**Mean nearest-neighbour distance and formation energy of crystals that contain indium: calculated values**

This table gathers mean nearest-neighbour distance and formation energy for 14 crystals that contain indium. All of them came from revPBE+D3(BJ) calculations run in SIESTA.

```
crystal	mean nearest-neighbour distance (Å)	formation energy (eV/atom)
AlInO3 (R3c)	1.94	-2.27
In4Sb3P (P-43m)	2.69	0.00
In2O3 (R-3c)	2.16	-1.58
Ga3InSe4 (P3m1)	2.54	-0.55
AlInSbAs (Pm)	2.58	-0.09
In3AsP2 (P3m1)	2.57	-0.12
Al2In2Sb2AsP (Pm)	2.55	-0.08
In3SbP2 (P3m1)	2.60	-0.03
AlIn3O6 (R3)	2.01	-1.89
In2SeS (P-3m1)	2.62	-0.57
In4SbP3 (P-43m)	2.60	-0.05
In3SbAsP (Imm2)	2.65	-0.06
Al3InO6 (R3)	1.90	-2.60
In8Te2Se3S3 (P3m1)	2.68	-0.48
```

Among these crystals, In4Sb3P had the largest mean nearest-neighbour distance, at 2.69 Å, and Al3InO6 the smallest, at 1.90 Å. The mean nearest-neighbour distance and the formation energy tended to go up together in this table. One exception was In2SeS compared with Al2In2Sb2AsP. Its mean nearest-neighbour distance was larger, at 2.62 Å versus 2.55 Å, but its formation energy, at -0.57 eV/atom, was lower than the -0.08 eV/atom of Al2In2Sb2AsP. It should be kept in mind that such calculations could not settle whether all of these crystals were makeable, as some existed only on paper.